### Calculated density, mean nearest-neighbour distance and band gap of crystals that contain lithium

For 7 crystals that contain lithium, the density, mean nearest-neighbour distance and band gap were calculated with rev-vdW-DF2 using CP2K, and the results are collected in the table below.

| crystal | density (g/cm³) | mean nearest-neighbour distance (Å) | band gap (eV) |
|---|---|---|---|
| LiGeBO4 (I-4) | 3.59 | 1.5999 | 4.574 |
| LiGaC (half-Heusler) | 4.75 | 2.1590 | 1.264 |
| LiTa2AgS6 (Cmmm) | 5.54 | 2.4851 | 0.000 |
| LiMgPd2 (Heusler) | 6.86 | 2.6768 | 0.000 |
| LiCdAs (half-Heusler) | 5.04 | 2.7495 | 0.000 |
| Li2CuSb (F-43m) | 5.14 | 2.7546 | 0.485 |
| BaLiSb (P-6m2) | 4.60 | 3.0762 | 0.608 |

The highest density in the table belongs to LiMgPd2, at 6.86 g/cm³, and the lowest to LiGeBO4, at 3.59 g/cm³. Sorting the table by band gap shows the density generally decreasing, with some exceptions. For LiGaC and BaLiSb the pattern is reversed: LiGaC has the larger band gap (1.264 eV vs 0.608 eV) but the higher density (4.75 g/cm³ vs 4.60 g/cm³).